# Calculated volume per atom, shear modulus and bulk modulus, crystals of space group P31m

The table lists volume per atom, shear modulus and bulk modulus for 19 crystals of space group P31m. We compute all values with MACE-MPA-0 in MACE.

```
crystal        volume per atom (Å³)  shear modulus (GPa)  bulk modulus (GPa)
Zn6Te5Se                       28.8                 21.4                47.4
Mg2Zn3CdS6                     22.2                 23.9                61.1
Al6Sb3AsP2                     25.4                 31.2                68.3
Zn6Te5O                        25.7                 21.1                50.3
Al5GaN6                        10.8                108.3               178.0
Al2GaIn3Sb6                    32.9                 20.9                44.5
In6As3P2N                      25.7                 23.2                61.7
Na2SeO                         20.3                  7.7                19.0
Al2Ga3InAs3N3                  17.1                 35.5                78.8
Li3AlGa2O6                     10.9                 44.0                88.7
Li3Al2GaO6                     10.6                 47.6                93.5
Mg2Zn3CdO6                     13.0                 34.6               112.1
Zn6Cd6Te2SeS9                  25.1                 19.2                51.3
In6P5N                         24.3                 27.9                71.4
Al3Ga2InN6                     11.8                 97.5               167.9
Zn6Te5S                        28.1                 21.4                47.3
NbAlN                          12.2                 70.4               227.6
B6AsP2N3                        9.3                 91.8               199.9
Mg3Cd3Se5S                     28.1                 15.5                43.7
```

The table shows the bulk modulus mostly running against the volume per atom: larger volume per atom, lower bulk modulus. In6As3P2N and Na2SeO do not fit the tendency. With the larger volume per atom (25.7 Å³ against 20.3 Å³), In6As3P2N still has the higher bulk modulus (61.7 GPa against 19.0 GPa). The comparison of NbAlN with Li3Al2GaO6 yields a further exception. Here NbAlN shows the larger volume per atom, 12.2 Å³ against 10.6 Å³ for Li3Al2GaO6, and still its bulk modulus is higher, namely 227.6 GPa rather than 93.5 GPa.